Band gap, mean nearest-neighbour distance and ionisation energy of films with (110) faces

We collect here the band gap, mean nearest-neighbour distance and ionisation energy of 7 films with (110) faces. Each value was computed with PBEsol using CP2K.

```
crystal      crystal structure    film  band gap (eV)  mean nearest-neighbour distance (Å)  ionisation energy (eV)
TiSnS4(110)               Imma   7.6 Å          0.514                               2.4032                     6.2
InP(110)           zinc blende  16.9 Å          0.917                               2.5440                     5.3
ZnO(110)              P4_2/mnm   9.8 Å          1.079                               1.9115                     6.1
NbNO(110)               I4_1md   8.4 Å          1.854                               1.8870                     6.6
ZnMoO4(110)               P2/c   3.6 Å          3.022                               1.7981                     7.8
AlPO4(110)              C222_1  10.2 Å          5.020                               1.5859                     8.3
SrF2(110)             fluorite   4.1 Å          6.022                               2.3809                     7.1
```

Where the band gap is larger, the ionisation energy is usually higher as well. The trend does not hold for InP(110) relative to TiSnS4(110). The band gap is larger for InP(110) (0.917 eV) than for TiSnS4(110) (0.514 eV). The ionisation energy of InP(110) (5.3 eV) is nonetheless lower than that of TiSnS4(110) (6.2 eV).